The density of states near the Fermi level, volume per atom and formation energy shown in the table for 7 crystals of space group I4mm that contain platinum are not measured but computed, using PBEsol as implemented in Quantum ESPRESSO.

```
crystal        DOS within 0.2 eV of the Fermi level (states/eV per atom)  volume per atom (Å³)  formation energy (eV/atom)
YZnPt                                                                0.4                  18.5                      -0.749
LaNiPtSi2                                                            0.4                  17.0                      -0.907
AlAgPtRu2                                                            1.1                  14.3                      -0.017
CoPdPt2Si2Ge2                                                        0.2                  14.1                      -0.448
AlCuPtRu2                                                            1.0                  13.2                      -0.105
AlCoPtRu2                                                            1.2                  13.2                      -0.103
AlCoPt                                                               1.1                  12.7                      -0.448
```

The table suggests that the formation energy follows the density of states near the Fermi level in the same direction, so that a higher density of states near the Fermi level generally goes along with a higher formation energy. YZnPt and CoPdPt2Si2Ge2 run against this tendency. YZnPt has the higher density of states near the Fermi level (0.4 states/eV per atom against 0.2 states/eV per atom), while its formation energy of -0.749 eV/atom is lower than the -0.448 eV/atom of CoPdPt2Si2Ge2.